**Calculated maximum atomic spin moment and gap between filled and empty levels of point defects in crystals that contain sulfur**

For 8 point defects in crystals that contain sulfur, the maximum atomic spin moment and gap between filled and empty levels were calculated with HSE03 using VASP, and the results are given below. A prior relaxation with PBE+D3(BJ) provided the crystal structures for these calculations.

| crystal | crystal structure | defect | max. spin moment of an atom (μB) | gap between filled and empty levels (eV) |
|---|---|---|---|---|
| Hf2TiS6 | C2/m | V-doped, cell of 36 atoms | 1.06 | 0.519 |
| TiSnSeS3 | P3m1 | Se vacancy, cell of 23 atoms | 0.63 | 0.503 |
| Bi4Te3S3 | C2/m | Bi vacancy (site 1 of 2), cell of 29 atoms | 0.29 | 0.344 |
| LiH3CS3 | Pna2_1 | H vacancy (site 3 of 3), cell of 63 atoms | 0.29 | 1.389 |
| W2SeS3 | R3m | Cl-doped, cell of 24 atoms | 0.27 | 0.000 |
| SnSeS | P3m1 | P-doped, +0.75% biaxial strain in the (0001) plane, cell of 27 atoms | 0.14 | 0.040 |
| BiSbS3 | Cm | Pb-doped, cell of 30 atoms | 0.13 | 0.176 |
| HfS2 | CdI2 type | H interstitial, +3% biaxial strain in the (0001) plane, cell of 28 atoms | 0.11 | 0.284 |

The gap between filled and empty levels generally follows the maximum atomic spin moment: a larger maximum atomic spin moment mostly comes with a larger gap between filled and empty levels. The tendency does not hold for Cl-doped W2SeS3 and the H interstitial in HfS2. With 0.27 μB against 0.11 μB, Cl-doped W2SeS3 leads in maximum atomic spin moment, while its gap between filled and empty levels of 0.000 eV is smaller than the 0.284 eV of the H interstitial in HfS2.